### Table of Poisson's ratio, formation energy and longitudinal speed of sound for crystals that contain fluorine

Listed are 11 crystals that contain fluorine with their Poisson's ratio, formation energy and longitudinal speed of sound, as calculated with PET-MAD-S 1.6+D3(BJ) in UPET.

```
crystal,structure,Poisson's ratio,formation energy (eV/atom),longitudinal speed of sound (km/s)
Cs7KF8,Fm-3m,0.30,-2.920,3.062
Sc2In2Sb3F3,C2,0.39,-1.703,3.295
Rb5KF6,C2/m,0.30,-2.956,3.788
AgBiF4,R-3m,0.34,-2.105,3.869
Rb2KF3,C2/c,0.30,-2.965,3.963
NbGaF8,Cmmm,0.18,-3.071,4.513
RbYF4,R-3m,0.29,-4.036,4.808
NaAsF4,R-3m,0.36,-2.324,4.978
Li2LuYF8,I-4,0.33,-4.088,5.123
HfNF,half-Heusler,0.35,-2.640,5.696
Na2LiF3,Immm,0.25,-3.047,6.189
```

The Poisson's ratio broadly follows the formation energy: crystals whose formation energy is higher mostly have a higher Poisson's ratio. Na2LiF3 departs from this: its formation energy is higher than that of Li2LuYF8 (−3.047 eV/atom against −4.088 eV/atom), yet its Poisson's ratio is lower (0.25 against 0.33). Sc2In2Sb3F3 has the highest formation energy in the table, at −1.703 eV/atom, and Li2LuYF8 the lowest, at −4.088 eV/atom.